**Crystals of space group Fm-3m: elastic constant C44, lattice parameter a and Poisson's ratio**

The table lists the elastic constant C44, lattice parameter a and Poisson's ratio of 6 crystals of space group Fm-3m, all calculated with MEAM in LAMMPS.

| crystal | C44 (GPa) | a (Å) | Poisson's ratio |
|---|---|---|---|
| CoNi7 | 130 | 7.0504 | 0.292 |
| Co7Ni | 108 | 7.0660 | 0.308 |
| MnFeCo6 | 105 | 7.1136 | 0.326 |
| MnFeNi6 | 101 | 7.1185 | 0.315 |
| Co7Pt | 100 | 7.2868 | 0.323 |
| CoPt7 | 89 | 7.7789 | 0.380 |

The elastic constant C44 ranged from 89 GPa for CoPt7 to 130 GPa for CoNi7. When the table was sorted by lattice parameter a, the elastic constants C44 appeared in exactly reversed order. The 3 crystals that contain nickel had a mean elastic constant C44 of 113 GPa, the others one of 98 GPa.